### A survey of gap between filled and empty levels and maximum shift of a host atom in point defects in crystals that contain strontium

All entries in the table below, the gap between filled and empty levels and maximum shift of a host atom of 6 point defects in crystals that contain strontium, are results of calculations with PBE performed in CP2K.

```
crystal     crystal structure                               defect  gap between filled and empty levels (eV)  max. shift of a host atom (Å)
SrSiN2                 P2_1/c         Sr vacancy, cell of 31 atoms                                       0.0                           0.36
SrTiO3                 I4/mcm         Sr vacancy, cell of 39 atoms                                       0.0                           0.17
BaSr2Ti3O9             P4/mmm     O interstitial, cell of 31 atoms                                       1.3                           0.48
SrCaTeS                   R3m   S-on-Te antisite, cell of 28 atoms                                       1.9                           0.18
SrCaTi2O6               I-42m  Sr-on-Ca antisite, cell of 40 atoms                                       2.1                           0.11
BaSrF4                   R-3m  Sr-on-Ba antisite, cell of 24 atoms                                       6.3                           0.09
```

Crystals with a larger maximum shift of a host atom mostly show a smaller gap between filled and empty levels, even if a few do not follow this pattern. A counterexample is provided by the O interstitial in BaSr2Ti3O9 and the Sr vacancy in SrTiO3. With a maximum shift of a host atom of 0.48 Å, the O interstitial in BaSr2Ti3O9 lies above the Sr vacancy in SrTiO3 at 0.17 Å, but its gap between filled and empty levels, at 1.3 eV, is larger than the 0.0 eV found for the Sr vacancy in SrTiO3.